## Defect formation energy and density of states near the Fermi level of carbon interstitials

Using PBE as implemented in VASP, we obtain the defect formation energy and density of states near the Fermi level of 7 carbon interstitials, shown in the table.

```
crystal  crystal structure                            defect  defect formation energy (eV)  DOS within 0.4 eV of the Fermi level (states/eV per atom)
Be12Pt              I4/mmm  C interstitial, cell of 53 atoms                          3.14                                                       0.17
TiB2                P6/mmm  C interstitial, cell of 25 atoms                          6.07                                                       0.19
ZrN              rock salt  C interstitial, cell of 33 atoms                          4.14                                                       0.30
LaSe             rock salt  C interstitial, cell of 33 atoms                          1.83                                                       0.52
W3Mo                  Cmmm  C interstitial, cell of 37 atoms                          1.66                                                       0.55
Ru                     fcc  C interstitial, cell of 28 atoms                          0.33                                                       1.01
Ti                     hcp  C interstitial, cell of 37 atoms                         -1.70                                                       1.19
```

With 1.19 states/eV per atom, the C interstitial in Ti tops the table in density of states near the Fermi level, and the C interstitial in Be12Pt comes last with 0.17 states/eV per atom. In most cases, the crystal with the higher defect formation energy has the lower density of states near the Fermi level. Compared with the C interstitial in Be12Pt, the C interstitial in TiB2 has a higher defect formation energy (6.07 eV against 3.14 eV) but a higher density of states near the Fermi level (0.19 states/eV per atom against 0.17 states/eV per atom), contrary to the trend.

Each defect is neutral, and its energy refers to exchange of atoms with the pure elements.